## Calculated values of maximum atomic spin moment and density of states near the Fermi level for point defects in crystals that contain chromium

We calculated the maximum atomic spin moment and density of states near the Fermi level of 10 point defects in crystals that contain chromium with PBE in SIESTA. The table reports the results. The structures used here come from an earlier relaxation with PBEsol.

```json
[
  {"crystal": "Ti3CrN4", "crystal structure": "Pm-3m", "defect": "25% Cl", "max. spin moment of an atom (μB)": 2.9, "DOS within 0.4 eV of the Fermi level (states/eV per atom)": 0.528},
  {"crystal": "TiCrCN", "crystal structure": "R3m", "defect": "14.3% W, +2% biaxial strain in the (0001) plane", "max. spin moment of an atom (μB)": 2.0, "DOS within 0.4 eV of the Fermi level (states/eV per atom)": 0.500},
  {"crystal": "VCr2O4", "crystal structure": "spinel", "defect": "O vacancy, cell of 27 atoms", "max. spin moment of an atom (μB)": 3.1, "DOS within 0.4 eV of the Fermi level (states/eV per atom)": 0.481},
  {"crystal": "TiCrN2", "crystal structure": "P4/mmm", "defect": "25% Mo", "max. spin moment of an atom (μB)": 2.3, "DOS within 0.4 eV of the Fermi level (states/eV per atom)": 0.468},
  {"crystal": "Cr2CuSe4", "crystal structure": "spinel", "defect": "Ag-doped, cell of 28 atoms", "max. spin moment of an atom (μB)": 2.8, "DOS within 0.4 eV of the Fermi level (states/eV per atom)": 0.344},
  {"crystal": "Cs2CrS2", "crystal structure": "Ibam", "defect": "12.5% Br", "max. spin moment of an atom (μB)": 4.1, "DOS within 0.4 eV of the Fermi level (states/eV per atom)": 0.341},
  {"crystal": "ZrTi2CrN4", "crystal structure": "Cm", "defect": "Ru-doped, cell of 32 atoms", "max. spin moment of an atom (μB)": 2.0, "DOS within 0.4 eV of the Fermi level (states/eV per atom)": 0.317},
  {"crystal": "LaCrGe3", "crystal structure": "P6_3/mmc", "defect": "16.7% Sr", "max. spin moment of an atom (μB)": 1.6, "DOS within 0.4 eV of the Fermi level (states/eV per atom)": 0.314},
  {"crystal": "Cr3WO8", "crystal structure": "Cmmm", "defect": "O vacancy (site 1 of 3), cell of 23 atoms", "max. spin moment of an atom (μB)": 2.9, "DOS within 0.4 eV of the Fermi level (states/eV per atom)": 0.296},
  {"crystal": "Mg6ZnCrO8", "crystal structure": "P4/mmm", "defect": "P-doped, cell of 32 atoms", "max. spin moment of an atom (μB)": 3.3, "DOS within 0.4 eV of the Fermi level (states/eV per atom)": 0.038}
]
```

No clear trend links the density of states near the Fermi level to the maximum atomic spin moment here. Of the crystals in the table, 4 contain titanium. Their density of states near the Fermi level averages 0.453 states/eV per atom, against 0.302 states/eV per atom for the others.